## Calculated bulk modulus, transverse speed of sound and mean nearest-neighbour distance of crystals that contain cadmium

For 12 crystals that contain cadmium, the bulk modulus, transverse speed of sound and mean nearest-neighbour distance were calculated with PET-MAD-S 1.6 using UPET, and the values are given below.

| crystal | bulk modulus (GPa) | transverse speed of sound (km/s) | mean nearest-neighbour distance (Å) |
|---|---|---|---|
| Cd4HgTe4S (Imm2) | 40 | 1.5 | 2.725 |
| ZnCd4Te5 (R3m) | 39 | 1.5 | 2.778 |
| ZnCd3Te4 (Pm) | 40 | 1.6 | 2.744 |
| Cd4TeSeS2 (Pm) | 50 | 1.7 | 2.595 |
| Zn3Cd3Te4SeS (P1) | 46 | 1.8 | 2.574 |
| CdPbAsP (P-4) | 52 | 1.8 | 2.611 |
| NaCdSi (P4/nmm) | 25 | 1.9 | 2.875 |
| CdTe (rock salt) | 50 | 1.9 | 3.045 |
| AlCd2AgS4 (Pmn2_1) | 62 | 2.0 | 2.365 |
| CdSnP2 (I-42d) | 61 | 2.3 | 2.538 |
| ZnCdPF (P-6m2) | 74 | 2.4 | 2.365 |
| Cd2Si2AsP3 (C2) | 74 | 3.0 | 2.345 |

Crystals with a higher transverse speed of sound tend to have a higher bulk modulus as well. This tendency is not followed by NaCdSi and Cd4TeSeS2. Although NaCdSi has the higher transverse speed of sound (1.9 km/s, compared with 1.7 km/s for Cd4TeSeS2), its bulk modulus of 25 GPa is lower than the 50 GPa of Cd4TeSeS2. The mean transverse speed of sound is 2.4 km/s for the 4 crystals that contain phosphorus and 1.7 km/s for all others.